For 7 crystals that contain calcium we calculated the net spin moment per atom, density of states near the Fermi level and degree of spin polarisation near the Fermi level with LDA in CP2K, and the results are in the table below. We relaxed the structures with PBEsol first and then ran the calculations on them. Keep in mind that the mean atomic mass is worked out from the formula alone.

```json
[
  {"crystal": "CaCoNiSn2", "structure": "I-4m2", "mean atomic mass (u)": 79, "net moment per atom (μB)": 0.205, "DOS within 0.2 eV of the Fermi level (states/eV per atom)": 0.7, "degree of spin polarisation (%)": 11.10},
  {"crystal": "CaMn2Sb2", "structure": "P-3m1", "mean atomic mass (u)": 79, "net moment per atom (μB)": 1.408, "DOS within 0.2 eV of the Fermi level (states/eV per atom)": 1.3, "degree of spin polarisation (%)": 53.91},
  {"crystal": "CaMnAsBr", "structure": "Pmm2", "mean atomic mass (u)": 62, "net moment per atom (μB)": 1.229, "DOS within 0.2 eV of the Fermi level (states/eV per atom)": 0.2, "degree of spin polarisation (%)": 21.70},
  {"crystal": "CaCo2As2", "structure": "I4/mmm", "mean atomic mass (u)": 62, "net moment per atom (μB)": 0.267, "DOS within 0.2 eV of the Fermi level (states/eV per atom)": 0.6, "degree of spin polarisation (%)": 20.20},
  {"crystal": "CaCoNiGe2", "structure": "I-4m2", "mean atomic mass (u)": 61, "net moment per atom (μB)": 0.159, "DOS within 0.2 eV of the Fermi level (states/eV per atom)": 0.6, "degree of spin polarisation (%)": 2.34},
  {"crystal": "CaMn2Ge2", "structure": "I4/mmm", "mean atomic mass (u)": 59, "net moment per atom (μB)": 0.879, "DOS within 0.2 eV of the Fermi level (states/eV per atom)": 0.5, "degree of spin polarisation (%)": 31.72},
  {"crystal": "CaCo2P2", "structure": "I4/mmm", "mean atomic mass (u)": 44, "net moment per atom (μB)": 0.226, "DOS within 0.2 eV of the Fermi level (states/eV per atom)": 0.6, "degree of spin polarisation (%)": 25.23}
]
```

There is a rough trend that the net spin moment per atom is larger where the degree of spin polarisation near the Fermi level is higher. CaMn2Ge2 and CaMnAsBr do not follow this. The degree of spin polarisation near the Fermi level of CaMn2Ge2 is higher (31.72 % versus 21.70 %), but its net spin moment per atom of 0.879 μB is smaller than the 1.229 μB of CaMnAsBr. The 3 crystals that contain manganese have a mean degree of spin polarisation near the Fermi level of 35.78 %, the others one of 14.72 %. The highest degree of spin polarisation near the Fermi level in the table belongs to CaMn2Sb2 (53.91 %), the lowest degree of spin polarisation near the Fermi level to CaCoNiGe2 (2.34 %).